## Computed maximum zone-centre phonon frequency without LO shift and mean nearest-neighbour distance for crystals of space group P-4m2

This table collects calculated maximum zone-centre phonon frequency without LO shift and mean nearest-neighbour distance for 15 crystals of space group P-4m2, obtained with PBEsol in the unnamed code. Whether all of these crystals can be made is not shown by the calculations. Some exist only on paper.

| crystal | max. phonon at Γ, no LO shift (cm⁻¹) | mean nearest-neighbour distance (Å) |
|---|---|---|
| In2Ag2SnSb | 143 | 2.8724 |
| GaInAs2 | 237 | 2.5121 |
| Ga3AuAs2Se2 | 264 | 2.4659 |
| In2SbP | 277 | 2.6416 |
| AlGa7Sb8 | 330 | 2.6478 |
| Ti2Pt2SiGe | 339 | 2.5383 |
| Sc2Al3Pd3 | 356 | 2.7682 |
| AlGaIn2P4 | 422 | 2.4184 |
| GePb4C3 | 492 | 2.3653 |
| GaInN2 | 612 | 2.0145 |
| ScSbO4 | 667 | 2.0348 |
| GaBP2 | 674 | 2.1031 |
| GaAlN2 | 686 | 1.9086 |
| TiTaO4 | 694 | 1.9718 |
| Al2O3 | 789 | 1.9409 |

- Among these crystals, the maximum zone-centre phonon frequency without LO shift is highest for Al2O3 (789 cm⁻¹) and lowest for In2Ag2SnSb (143 cm⁻¹).
- A larger mean nearest-neighbour distance mostly goes with a lower maximum zone-centre phonon frequency without LO shift in this table.
- An exception appears when Sc2Al3Pd3 is compared with GaInAs2. With a mean nearest-neighbour distance of 2.7682 Å against 2.5121 Å, Sc2Al3Pd3 has the larger mean nearest-neighbour distance, while its maximum zone-centre phonon frequency without LO shift (356 cm⁻¹) is higher than that of GaInAs2 (237 cm⁻¹).
- The 3 crystals that contain oxygen have a mean maximum zone-centre phonon frequency without LO shift of 717 cm⁻¹. The others have a mean maximum zone-centre phonon frequency without LO shift of 403 cm⁻¹.